# Results for crystals of space group R3m: effective electron mass, volume per atom and effective hole mass

Below are the effective electron mass, volume per atom and effective hole mass of 10 crystals of space group R3m. All values were calculated at the PBEsol level with the unnamed code.

```
crystal	electron mass (mₑ)	volume per atom (Å³)	hole mass (mₑ)
Zn5Cd2Te7	0.08	29.6	0.2
ScZn3InO6	0.22	12.3	1.4
Mg5Se2S3	0.23	24.0	0.7
Sc2Al2InN5	0.46	10.3	0.6
SrCaPt3O8	1.61	13.6	2.6
Al2GaB2P5	0.37	16.7	0.3
CaAl4As4Se	0.12	24.6	0.3
CaZn3O4	0.21	13.0	1.0
Mg4ZnCd3Te8	0.11	32.9	0.3
MgZn4Te5	0.09	28.9	0.2
```

The volume per atom ranges from 10.3 Å³ for Sc2Al2InN5 to 32.9 Å³ for Mg4ZnCd3Te8. As a rule, though not without exceptions, a larger volume per atom goes together with a smaller effective electron mass in this table. This does not hold for Mg5Se2S3 and CaZn3O4. Although the volume per atom of Mg5Se2S3 is larger (24.0 Å³ compared with 13.0 Å³), its effective electron mass is larger (0.23 mₑ compared with 0.21 mₑ). SrCaPt3O8 and ScZn3InO6 form a further exception: SrCaPt3O8 has the larger volume per atom (13.6 Å³ against 12.3 Å³), yet its effective electron mass of 1.61 mₑ is larger than the 0.22 mₑ of ScZn3InO6.

It should be kept in mind that such calculations do not show whether every one of these crystals can be made. Some are known only as hypothetical structures.